For 10 crystals of space group P-6m2, the density and formation energy given below were computed with VASP at the PBE level.

```
crystal        density (g/cm³)  formation energy (eV/atom)
Ta6GaSn                 14.361                        0.05
GaAgAu2                 13.370                       −0.08
Ru6WMo                  12.886                       −0.06
WMo2C3                  10.891                       −0.19
Co5Cu3                   8.940                        0.04
Sc2TlBi3                 8.186                       −0.28
Cr2SbP                   6.365                       −0.07
Ti6CrGeC4                5.164                       −0.69
Ca4Cd4As3PCl4            3.612                       −1.07
GeSnO4                   2.765                       −1.32
```

The formation energy ranges from −1.32 eV/atom for GeSnO4 to 0.05 eV/atom for Ta6GaSn. The density generally follows the formation energy, being higher in crystals whose formation energy is higher. One departure from the trend concerns Co5Cu3 and GaAgAu2: the formation energy of Co5Cu3 is higher (0.04 eV/atom versus −0.08 eV/atom), yet its density (8.940 g/cm³) is lower than that of GaAgAu2 (13.370 g/cm³).